## Crystals of space group P-3 that contain oxygen: formation energy, band gap, density and lattice parameter c

I calculated the formation energy, band gap, density and lattice parameter c of 9 crystals of space group P-3 that contain oxygen with PBE, running VASP, and set out the values in the table below.

| crystal | formation energy (eV/atom) | band gap (eV) | density (g/cm³) | c (Å) |
|---|---|---|---|---|
| SrLi2MgP2O8 | −2.6517 | 5.708 | 3.4 | 6.9978 |
| BaLi2MgP2O8 | −2.6406 | 5.694 | 3.8 | 7.1830 |
| CaLi2MgP2O8 | −2.6223 | 5.589 | 3.0 | 6.8763 |
| BaNa2MgP2O8 | −2.5917 | 5.053 | 3.8 | 7.0694 |
| CaMg4PbS6O24 | −1.9288 | 4.901 | 3.2 | 7.5336 |
| Li2MgPbP2O8 | −2.3368 | 4.830 | 4.6 | 7.0463 |
| BaNa2MgN2O8 | −1.2367 | 4.393 | 3.7 | 7.3971 |
| K2Sr2Si2O7 | −2.5354 | 3.185 | 3.0 | 8.0145 |
| K2Si2Pb2O7 | −2.1404 | 3.100 | 4.9 | 7.8406 |

The largest lattice parameter c in the table belongs to K2Sr2Si2O7 and the smallest to CaLi2MgP2O8. On the whole, crystals with a larger lattice parameter c have a smaller band gap, although there are exceptions. A counterexample: BaLi2MgP2O8 (lattice parameter c 7.1830 Å, band gap 5.694 eV) and Li2MgPbP2O8 (lattice parameter c 7.0463 Å, band gap 4.830 eV). The lattice parameter c of BaLi2MgP2O8 is larger, yet its band gap is larger.